### A table of c-axis phonon-limited resistivity at 300 K and longitudinal speed of sound for crystals that contain tantalum

In this example we consider 14 crystals that contain tantalum. For each of them the c-axis phonon-limited resistivity at 300 K and longitudinal speed of sound were calculated at the PBEsol level using the unnamed plane-wave code, and the results are collected in the following table.

| crystal | structure | c-axis phonon-limited resistivity at 300 K (μΩ cm) | longitudinal speed of sound (km/s) |
|---|---|---|---|
| TaWN | P3m1 | 27.99 | 5.24 |
| HfTa3Al2C2 | P3m1 | 59.79 | 5.64 |
| Ta3Nb2 | I4/mmm | 16.63 | 4.46 |
| TaMo3N4 | P-3m1 | 50.03 | 7.91 |
| Ta2NbCN2 | P-6m2 | 66.44 | 7.03 |
| Ta6CN2 | P-31m | 18.44 | 5.60 |
| Ta3W2N5 | P-6m2 | 97.93 | 6.42 |
| TaCo2Ir | P4/mmm | 10.90 | 5.69 |
| ZrTaC2 | R-3m | 14.20 | 7.34 |
| HfTi2TaN4 | I-4m2 | 24.09 | 7.26 |
| TaMo2CN2 | P-6m2 | 13.82 | 7.91 |
| TiTaVN3 | P-6 | 19.39 | 7.68 |
| TaSiC2 | R-3m | 14.36 | 7.34 |
| Ta2WN3 | P-6 | 45.55 | 5.96 |

In this table, longitudinal speed of sound and c-axis phonon-limited resistivity at 300 K show no clear relation to each other. The crystals HfTa3Al2C2 and Ta6CN2 agree closely in longitudinal speed of sound (5.64 km/s against 5.60 km/s) but differ markedly in c-axis phonon-limited resistivity at 300 K (59.79 μΩ cm against 18.44 μΩ cm).